Sheets that contain selenium and their minimum direct gap and effective hole mass

The table below gives the minimum direct gap and effective hole mass of 9 sheets that contain selenium. All values come from LDA calculations carried out in PySCF. The geometries rest on r2SCAN+D3(BJ), with which we relax each crystal before the calculations reported here.

| crystal | form | minimum direct gap (eV) | hole mass (mₑ) |
|---|---|---|---|
| Sb4Se3S3 | single layer | 1.14 | 0.293 |
| WSeS | single layer | 1.78 | 0.371 |
| Sn4Se5S3 | 2 layers | 0.81 | 0.394 |
| Sn3Se2S4 | single layer | 1.45 | 0.433 |
| Sb4Te2Se3S | single layer | 0.97 | 0.526 |
| WTeSe | 3 layers | 0.80 | 0.678 |
| AgSbP2Se6 | 2 layers | 1.28 | 0.846 |
| W2SeS3 | 2 layers | 1.71 | 0.920 |
| WMoSe4 | 2 layers | 1.39 | 1.236 |

Among these crystals, WMoSe4 has the largest effective hole mass, 1.236 mₑ, and Sb4Se3S3 the smallest, 0.293 mₑ. In this table the minimum direct gap and the effective hole mass show no clear relation. For the 6 crystals that contain sulfur, the effective hole mass averages 0.489 mₑ. The remaining crystals average 0.920 mₑ.